We calculated the density and volume per atom of 14 crystals that contain arsenic with PBE. The calculations were run in the unnamed code, and the results are collected in the table below. The mean atomic mass is given from the formula of each crystal. No calculation of the structure enters it. With PBE, calculated volumes tend to be slightly too large, and the densities correspondingly slightly too low.

| crystal | density (g/cm³) | volume per atom (Å³) | mean atomic mass (u) |
|---|---|---|---|
| TaAs3 (I4_1/amd) | 6.9 | 24.28 | 101 |
| AlAs3 (Cu3Au type) | 5.5 | 18.98 | 63 |
| ScAs2 (fluorite) | 4.8 | 22.68 | 65 |
| BiAsSe (P4/mmm) | 6.2 | 32.27 | 121 |
| Ge2As3 (P4/mmm) | 5.9 | 20.73 | 74 |
| B3As4 (P-43m) | 5.1 | 15.59 | 47 |
| Ga2BAs3 (P3m1) | 5.1 | 20.35 | 63 |
| In3As2 (R-3c) | 5.7 | 28.97 | 99 |
| B2As3 (Cmc2_1) | 5.2 | 15.82 | 49 |
| Ge3As2 (R-3c) | 5.3 | 22.94 | 74 |
| Al5As (Cmmm) | 3.2 | 17.91 | 35 |
| YAs4 (Im-3m) | 4.9 | 26.34 | 78 |
| CdGeAs2 (P-4m2) | 5.3 | 26.44 | 84 |
| PbAs3 (I4/mmm) | 7.8 | 23.01 | 108 |

The mean atomic mass and the volume per atom tend to go together here. Where the mean atomic mass is higher, the volume per atom is mostly larger as well. One exception is PbAs3. Its mean atomic mass is higher than that of CdGeAs2 (108 u against 84 u), yet its volume per atom is smaller (23.01 Å³ against 26.44 Å³). A mean volume per atom of 17.25 Å³ is found for the 3 crystals that contain boron, against 24.05 Å³ for all other crystals in the table. The largest volume per atom in the table belongs to BiAsSe (32.27 Å³). The smallest volume per atom belongs to B3As4 (15.59 Å³).